Table of density and volume per atom for crystals that contain gold

For 12 crystals that contain gold, the table gives the density and volume per atom as calculated with PBEsol using GPAW. The mean atomic mass is not a calculated result but follows from the formula.

| crystal | structure | density (g/cm³) | mean atomic mass (u) | volume per atom (Å³) |
|---|---|---|---|---|
| Na4Au2CS | Amm2 | 5.669 | 66 | 19.4 |
| AlAuSe2 | I-42d | 6.607 | 95 | 24.0 |
| In2AgAuSn6 | C2 | 8.389 | 125 | 24.7 |
| Au2BrCl | P3m1 | 8.500 | 127 | 24.9 |
| Ni3AuSn4 | P2/m | 9.770 | 106 | 18.0 |
| LuAlAu | half-Heusler | 9.951 | 133 | 22.2 |
| AuPd3Sn2 | P-3m1 | 12.273 | 126 | 17.0 |
| Ag5Au4Sn3 | P3m1 | 12.540 | 140 | 18.6 |
| BeAu | CsCl type | 13.463 | 103 | 12.7 |
| BaSrAu10 | P6/mmm | 14.212 | 183 | 21.4 |
| Li2Au5 | C2/m | 14.590 | 143 | 16.2 |
| LuYAu6 | R-3m | 15.634 | 181 | 19.2 |

Crystals with a higher density tend to have a higher mean atomic mass, though not in every case. BeAu has a higher density than Au2BrCl (13.463 g/cm³ against 8.500 g/cm³). Its mean atomic mass, at 103 u, is nevertheless lower than the 127 u of Au2BrCl. Au2BrCl has heavier atoms than BeAu and is still less dense. This follows from its larger volume per atom, 24.9 Å³ against 12.7 Å³, with density being mean atomic mass over volume per atom. Of the crystals listed, LuYAu6 has the highest density, at 15.634 g/cm³, and Na4Au2CS the lowest, at 5.669 g/cm³.